Results for crystals that contain nickel: density of states near the Fermi level and net spin moment per atom

The table below lists density of states near the Fermi level and net spin moment per atom for 7 crystals that contain nickel, all calculated with PBEsol in GPAW 26.7.0.

<table>
<tr><th>crystal</th><th>structure</th><th>DOS within 0.2 eV of the Fermi level (states/eV per atom)</th><th>net moment per atom (μB)</th></tr>
<tr><td>FeNi4</td><td>C2/m</td><td>1.20</td><td>1.02</td></tr>
<tr><td>V6NiGe</td><td>Pm-3</td><td>1.61</td><td>0.21</td></tr>
<tr><td>Fe3Ni3Se4</td><td>Cm</td><td>0.93</td><td>0.89</td></tr>
<tr><td>Fe4CoNi</td><td>Pm</td><td>0.93</td><td>2.05</td></tr>
<tr><td>MnCoNiPd</td><td>P4mm</td><td>1.01</td><td>1.61</td></tr>
<tr><td>MnFeCoNi5</td><td>Pmm2</td><td>0.85</td><td>1.29</td></tr>
<tr><td>Na5NiSO2</td><td>P4/mmm</td><td>0.61</td><td>0.11</td></tr>
</table>

We could not find any clear link between net spin moment per atom and density of states near the Fermi level in these results.